Transverse speed of sound, elastic constant C11, bulk modulus and density in a set of crystals that contain nickel

The table below lists the transverse speed of sound, elastic constant C11, bulk modulus and density of 13 crystals that contain nickel, as calculated with EAM in LAMMPS 22 Jul 2025.

```
crystal    structure  transverse speed of sound (km/s)  C11 (GPa)  bulk modulus (GPa)  density (g/cm³)
Fe8Ni3Cu       P-3m1                             2.167      234.1              133.20             8.24
Fe5Co4Ni      P4/mmm                             2.740      203.1              174.42             8.35
FeCo2Ni       P4/mmm                             2.576      192.0              161.23             8.61
Co3NiCu          R3m                             2.736      281.0              163.16             8.85
Co2NiCu          R3m                             2.763      277.7              159.01             8.87
Co2NiCu       I4/mmm                             2.779      217.4              168.22             8.88
Ni7Pd          Fm-3m                             2.841      234.3              176.47             9.36
NiPd            P3m1                             2.211      238.4              156.38            10.40
TaNi3         I4/mmm                             2.632      305.2              219.02            12.50
Co3Ni3Pt2      P-4m2                             2.139      242.3              200.16            13.24
Ni4PdPt2         R3m                             2.042      255.7              170.75            13.54
Co2NiPt12       I4/m                             1.968      369.5              284.40            19.70
CoNi2Pt12       I4/m                             1.944      362.6              279.63            19.72
```

As the bulk modulus increases, the density mostly increases too. Fe5Co4Ni and NiPd form an exception: with bulk modulus values of 174.42 GPa and 156.38 GPa, the density of Fe5Co4Ni (8.35 g/cm³) is lower than that of NiPd (10.40 g/cm³).

The highest density is found for CoNi2Pt12 and the lowest for Fe8Ni3Cu. Co2NiCu (I4/mmm) (bulk modulus 168.22 GPa, density 8.88 g/cm³) and Ni4PdPt2 (bulk modulus 170.75 GPa, density 13.54 g/cm³) agree closely in the first property and differ clearly in the second. For the 4 crystals that contain platinum, the density averages 16.55 g/cm³, against 9.34 g/cm³ for the other crystals.